# Crystals that contain vanadium: formation energy, mean nearest-neighbour distance and density

Calculated here with optPBE-vdW in VASP 6.6.1: formation energy, mean nearest-neighbour distance and density of 8 crystals that contain vanadium, one row per crystal. The column for mean atomic mass is fixed by each formula and was not calculated.

```json
[
  {"crystal": "VMoGe4 (Cmmm)", "formation energy (eV/atom)": -0.06, "mean nearest-neighbour distance (Å)": 2.6836, "mean atomic mass (u)": 72.9, "density (g/cm³)": 7.884},
  {"crystal": "VMoGe4 (Cmme)", "formation energy (eV/atom)": -0.06, "mean nearest-neighbour distance (Å)": 2.6817, "mean atomic mass (u)": 72.9, "density (g/cm³)": 7.891},
  {"crystal": "VGe2 (I4/mmm)", "formation energy (eV/atom)": -0.06, "mean nearest-neighbour distance (Å)": 2.6672, "mean atomic mass (u)": 65.4, "density (g/cm³)": 7.208},
  {"crystal": "Ti2VSi4Ge2 (C222)", "formation energy (eV/atom)": -0.34, "mean nearest-neighbour distance (Å)": 2.5788, "mean atomic mass (u)": 44.9, "density (g/cm³)": 5.120},
  {"crystal": "Ta3VN2 (P3m1)", "formation energy (eV/atom)": -0.86, "mean nearest-neighbour distance (Å)": 2.1405, "mean atomic mass (u)": 103.6, "density (g/cm³)": 13.266},
  {"crystal": "TiVN2 (R-3m)", "formation energy (eV/atom)": -1.50, "mean nearest-neighbour distance (Å)": 2.0939, "mean atomic mass (u)": 31.7, "density (g/cm³)": 5.705},
  {"crystal": "ZrVW2N2 (Amm2)", "formation energy (eV/atom)": -0.58, "mean nearest-neighbour distance (Å)": 2.0397, "mean atomic mass (u)": 89.6, "density (g/cm³)": 11.414},
  {"crystal": "VCdO3 (I4/mcm)", "formation energy (eV/atom)": -2.00, "mean nearest-neighbour distance (Å)": 2.0196, "mean atomic mass (u)": 42.3, "density (g/cm³)": 6.379}
]
```

Although ZrVW2N2 and VCdO3 hardly differ in mean nearest-neighbour distance (2.0397 Å versus 2.0196 Å), their formation energy values, -0.58 eV/atom and -2.00 eV/atom, are clearly different. There is a general tendency for a larger mean nearest-neighbour distance to come with a higher formation energy. Not every pair follows the tendency. The mean nearest-neighbour distance of Ta3VN2 is larger than that of ZrVW2N2 (2.1405 Å versus 2.0397 Å), while its formation energy of -0.86 eV/atom is lower than the -0.58 eV/atom of ZrVW2N2. Among the 4 crystals that contain germanium, the mean formation energy comes to -0.13 eV/atom, while the others have a mean of -1.23 eV/atom.